### Crystals that contain lanthanum: formation energy and volume per atom

Below are the formation energy and volume per atom of 15 crystals that contain lanthanum. All values come from PBEsol calculations run in VASP.

| crystal | structure | formation energy (eV/atom) | volume per atom (Å³) |
|---|---|---|---|
| LaGaHg | P-6m2 | -0.609 | 24.27 |
| La2ScAlO6 | I4/m | -3.523 | 11.85 |
| La2MnCoSi2 | P-4m2 | -0.629 | 19.27 |
| LaSc2N3 | P-3m1 | -1.716 | 13.24 |
| La2CdSiO6 | P4/mmm | -2.511 | 12.51 |
| La2MnCoSiGe | Pm | -0.593 | 19.69 |
| La2Br3Cl3 | Pm | -2.349 | 27.87 |
| LaMg2PO2 | I4/mmm | -2.134 | 16.29 |
| CaLa2MnO6 | R-3 | -2.977 | 12.80 |
| LaZn3SiPb | P6_3/mmc | -0.044 | 20.52 |
| Na2LaBiSb | P4/nmm | -0.434 | 29.50 |
| LaNi2As2 | I4/mmm | -0.887 | 16.74 |
| LaHfCoAu | Amm2 | -0.294 | 20.24 |
| LaSm | P4/mmm | 0.030 | 33.14 |
| La3AgGeS7 | P6_3 | -1.575 | 22.33 |

Where the volume per atom is larger, the formation energy is mostly higher too. La2Br3Cl3 departs from this pattern relative to La2MnCoSi2. Its volume per atom is larger, 27.87 Å³ against 19.27 Å³, while its formation energy is lower, -2.349 eV/atom against -0.629 eV/atom. Of the crystals, 4 contain oxygen. Their mean formation energy is -2.786 eV/atom, compared with -0.827 eV/atom for the remainder.